Crystals of space group P4/mmm and their calculated band gaps

For 10 crystals of space group P4/mmm, the table gives the band gaps as obtained from G0W0@PBEsol calculations carried out with VASP. These calculations start from structures relaxed with PBEsol, not with the method used for the properties themselves. The mean atomic mass is simply obtained from the formula, whereas the other values come from the calculations.

```
crystal	band gap (eV)	mean atomic mass (u)
CoPt	0.00	127.0
Li5GaTeN2	1.06	28.9
NaAgBr2	2.26	72.7
NaAgF2	2.42	42.2
NaAgCl2	2.87	50.4
CsAgClF	2.95	73.8
SrZrSO2	3.07	48.6
KTi2BiO6	3.33	44.0
HfAl2PbO6	3.46	53.6
NaLiBr2	6.79	47.4
```

The largest band gap in the table belongs to NaLiBr2 (6.79 eV), the smallest to CoPt (0.00 eV). The mean atomic mass does not follow the band gap in any recognisable way here. Down one group of the periodic table, the band gap changes direction along the way: NaAgF2 2.42 eV, NaAgCl2 2.87 eV, NaAgBr2 2.26 eV.